Crystals of space group P6_3mc, with calculated minimum optical phonon frequency, volume per atom and maximum zone-centre phonon frequency without LO shift

For 7 crystals of space group P6_3mc, the minimum optical phonon frequency, volume per atom and maximum zone-centre phonon frequency without LO shift were calculated with PBEsol in VASP 6.6.1 and collected in the table below.

```
crystal   min. optical phonon at Γ (cm⁻¹)  volume per atom (Å³)  max. phonon at Γ, no LO shift (cm⁻¹)
RbSnAs                                 35                32.822                                 210.6
KSnAs                                  34                30.953                                 216.1
ZnCdSe2                                30                25.240                                 232.4
KSnP                                   41                28.837                                 310.9
MgScPtSi                               40                17.305                                 343.3
LiCoO2                                 65                 7.970                                 632.8
GeSiC2                                121                11.099                                 882.1
```

Crystals with a higher maximum zone-centre phonon frequency without LO shift tended to have a smaller volume per atom. The tendency did not hold for KSnP and ZnCdSe2. With a higher maximum zone-centre phonon frequency without LO shift (310.9 cm⁻¹ against 232.4 cm⁻¹), KSnP nevertheless had the larger volume per atom of the two (28.837 Å³ against 25.240 Å³). The largest volume per atom was calculated for RbSnAs, at 32.822 Å³, and the smallest volume per atom for LiCoO2, at 7.970 Å³.